### Results for crystals of space group Cm, effective hole mass and effective electron mass

Below are the effective hole mass and effective electron mass for 9 crystals of space group Cm, calculated with PBEsol as implemented in VASP.

\begin{tabular}{lrr}
\hline
crystal & hole mass (mₑ) & electron mass (mₑ) \\
\hline
CsK3S6 & 2.69 & 0.62 \\
GaInB2N4 & 0.69 & 0.31 \\
AlGa3B2N6 & 0.67 & 0.38 \\
Y2ScAlGaN5 & 0.49 & 0.36 \\
AlGa4InN6 & 0.49 & 0.17 \\
B4PN3 & 0.34 & 0.43 \\
MnCd2Te3 & 0.30 & 0.14 \\
Mg3Zn4Cd2Se9 & 0.27 & 0.11 \\
Ga4In2As3P3 & 0.12 & 0.05 \\
\hline
\end{tabular}

CsK3S6 has the largest effective electron mass in the table at 0.62 mₑ, while Ga4In2As3P3 has the smallest at 0.05 mₑ. On the whole, a larger effective electron mass goes along with a larger effective hole mass in this set. This does not hold for B4PN3 and GaInB2N4: the effective electron mass of B4PN3 is larger (0.43 mₑ compared with 0.31 mₑ), but its effective hole mass is smaller, 0.34 mₑ against 0.69 mₑ.